The calculations used PW91 as implemented in VASP 6.6.1. They were carried out for 15 crystals of three elements. The table gives the resulting minimum direct gaps. The column of mean atomic mass was not calculated. It is derived from each formula.

```
crystal	structure	minimum direct gap (eV)	mean atomic mass (u)
LiBO2	I-42d	7.505	12.4
NaLiC2	Imm2	3.564	13.5
Si5GeN8	F-43m	3.539	23.2
Si3GeO8	P2/m	3.553	23.7
Li2ZrF6	P-31m	6.798	24.3
ZrSi3O8	P2/m	1.313	25.3
NbAlO4	P2_1/c	2.158	30.6
LiRhO2	R-3m	1.388	35.5
BaTiO3	cubic perovskite	1.815	46.6
KYS2	R-3m	3.026	48.0
BaSnO3	cubic perovskite	0.898	60.8
PbZrO3	Amm2	2.912	69.3
SnPbO3	Amm2	1.858	74.8
ZnCdSe2	P-4m2	0.677	83.9
ZnCdTe2	P-4m2	0.714	108.2
```

No crystal in the table exceeds the minimum direct gap of LiBO2, which is 7.505 eV. None falls below that of ZnCdSe2, which is 0.677 eV. Crystals with a larger minimum direct gap mostly have a lower mean atomic mass.

PbZrO3 and ZrSi3O8 go against this tendency. PbZrO3 has the larger minimum direct gap, 2.912 eV against 1.313 eV. Yet its mean atomic mass is higher, 69.3 u against 25.3 u. The mean minimum direct gap is 4.814 eV for the 4 crystals that contain lithium. For the rest it is 2.042 eV.